Results for crystals of 5 elements: maximum atomic spin moment and formation energy

The table below lists the maximum atomic spin moment and formation energy of 12 crystals of 5 elements, calculated with PBE in GPAW.

```
crystal,structure,max. spin moment of an atom (μB),formation energy (eV/atom)
BaNbCrPbO6,F-43m,2.574,-2.2873
SrCaTaVO6,Pmmm,1.611,-2.7999
CeYZn2Cu2P4,Pm,0.678,-0.7760
MnFeNiPdPt4,Amm2,3.642,-0.2432
Ti2Al2Ni2CuRu,P4mm,0.236,-0.4989
MnFeNi2PdPt3,Amm2,3.599,-0.2189
YMn6SiGe2Sn3,P-6m2,2.112,-0.2348
MgMn6AlGa2As3,P-6m2,2.123,-0.1742
Mn2Cd2AsPI2,P3m1,3.942,-0.0580
Cu3WPb3Sb2O14,P321,0.605,-1.1159
CaNbFePbO6,F-43m,3.966,-2.0399
ZrHfTi2Cr2N6,C2,2.295,-1.2467
```

The maximum atomic spin moment was largest for CaNbFePbO6 (3.966 μB) and smallest for Ti2Al2Ni2CuRu (0.236 μB). Sorting the crystals by maximum atomic spin moment did not bring the formation energy into any clear order. The maximum atomic spin moment hardly separated Mn2Cd2AsPI2 (3.942 μB) from CaNbFePbO6 (3.966 μB). The formation energy did: -0.0580 eV/atom for Mn2Cd2AsPI2, -2.0399 eV/atom for CaNbFePbO6. For the 3 crystals that contain copper, the mean maximum atomic spin moment came to 0.506 μB, compared with 2.874 μB for the others.